We calculated the band gap, density and volume per atom of 6 crystals that contain barium with PBE, running the unnamed code, and the values are set out in the table below. The mean atomic mass was not a result of the calculations. It followed directly from the formula.

| crystal | structure | band gap (eV) | density (g/cm³) | volume per atom (Å³) | mean atomic mass (u) |
|---|---|---|---|---|---|
| Ba2SrRe | P-6m2 | 0.00 | 5.43 | 41.9 | 137.12 |
| Rb4BaSe3 | I4/mcm | 1.80 | 4.04 | 36.8 | 89.51 |
| Ba2Ir | P6/mmm | 0.00 | 9.12 | 28.4 | 155.63 |
| BaMgAsF | P4/nmm | 1.57 | 4.49 | 23.6 | 63.89 |
| BaMg3S4 | Pm-3m | 1.12 | 3.06 | 23.0 | 42.31 |
| BaH4 | R-3m | 2.74 | 4.01 | 11.7 | 28.27 |

As a tendency, the mean atomic mass decreased across the table as the band gap increased. An exception was found in Rb4BaSe3 and BaMg3S4. Although the band gap was larger for Rb4BaSe3 (1.80 eV) than for BaMg3S4 (1.12 eV), the mean atomic mass of Rb4BaSe3 was higher: 89.51 u against 42.31 u.

As a rule, PBE underestimates band gaps compared with measurement.